We calculated the density, volume per atom and formation energy of 6 crystals of two elements with vdW-DF-cx, using Quantum ESPRESSO, and the results are collected in the table.

| crystal | structure | density (g/cm³) | volume per atom (Å³) | formation energy (eV/atom) |
|---|---|---|---|---|
| HfB2 | P6/mmm | 11.36 | 9.8 | −1.09 |
| VB2 | P6/mmm | 5.22 | 7.7 | −0.78 |
| GaS | rock salt | 4.80 | 17.6 | −0.53 |
| BAs | P6_3/mmc | 3.97 | 17.9 | 0.45 |
| GaS | R-3m | 3.93 | 21.5 | −0.72 |
| BN | P-6m2 | 2.36 | 8.7 | −1.34 |

As a rule, though not a strict one, the crystals with a larger volume per atom are also those with a higher formation energy. HfB2 does not fit this tendency: its volume per atom is larger than that of VB2 (9.8 Å³ against 7.7 Å³), yet its formation energy is lower (−1.09 eV/atom against −0.78 eV/atom). A close match in volume per atom does not guarantee one in formation energy. GaS (rock salt) and BAs, at 17.6 Å³ and 17.9 Å³, have formation energies of −0.53 eV/atom and 0.45 eV/atom.